Listed below are the formation energy and volume per atom of 8 crystals of space group C2/m. All values were calculated with PBE using the unnamed code.

```
crystal        formation energy (eV/atom)  volume per atom (Å³)
Ba4NbSbS8                           -1.47                28.132
TiTaSi4                             -0.42                14.717
K2MgMnF6                            -2.86                14.436
Al5Ni3Cu2                           -0.46                13.364
Mn2Fe2CoNiPt2                       -0.02                13.217
Ni12Pd2Pt                            0.05                12.025
Cr2CoAuO4                           -1.23                11.646
TiNbMo2O8                           -2.26                11.398
```

The largest volume per atom in the table is found for Ba4NbSbS8 (28.132 Å³), the smallest for TiNbMo2O8 (11.398 Å³). Sorting by the volume per atom does not bring the formation energy into any recognisable order.